Computed density of states near the Fermi level and Fermi velocity for a set of crystals that contain silicon

For each of 9 crystals that contain silicon, the table gives the density of states near the Fermi level and Fermi velocity as calculated with vdW-DF2 in SIESTA 5.4.2. The atomic positions and cell shapes come from an earlier relaxation with PBEsol.

| crystal | structure | DOS within 0.2 eV of the Fermi level (states/eV per atom) | mean Fermi velocity (×10⁵ m/s) |
|---|---|---|---|
| NiPtSi2 | P4mm | 0.3 | 5.70 |
| V3Si | Fm-3m | 1.2 | 2.18 |
| MnCo2Si | Heusler | 0.3 | 5.44 |
| NiSi | Pmmn | 0.3 | 5.87 |
| NiPtSi | half-Heusler | 0.5 | 5.72 |
| Co2SiGe | P4/mmm | 0.8 | 2.96 |
| ZrNbSiC | R3m | 0.7 | 3.57 |
| NbVSiC | R3m | 0.9 | 3.44 |
| Fe3Si | Fm-3m | 0.7 | 2.77 |

Of the crystals listed, NiSi has the highest Fermi velocity (5.87 ×10⁵ m/s) and V3Si the lowest (2.18 ×10⁵ m/s). Crystals with a higher density of states near the Fermi level tend to have a lower Fermi velocity. The trend does not hold for NiPtSi relative to MnCo2Si: density of states near the Fermi level 0.5 states/eV per atom against 0.3 states/eV per atom, Fermi velocity 5.72 ×10⁵ m/s against 5.44 ×10⁵ m/s. The crystal with the higher density of states near the Fermi level thus has the higher Fermi velocity. The 3 crystals that contain nickel have a mean Fermi velocity of 5.76 ×10⁵ m/s, the remaining ones 3.39 ×10⁵ m/s.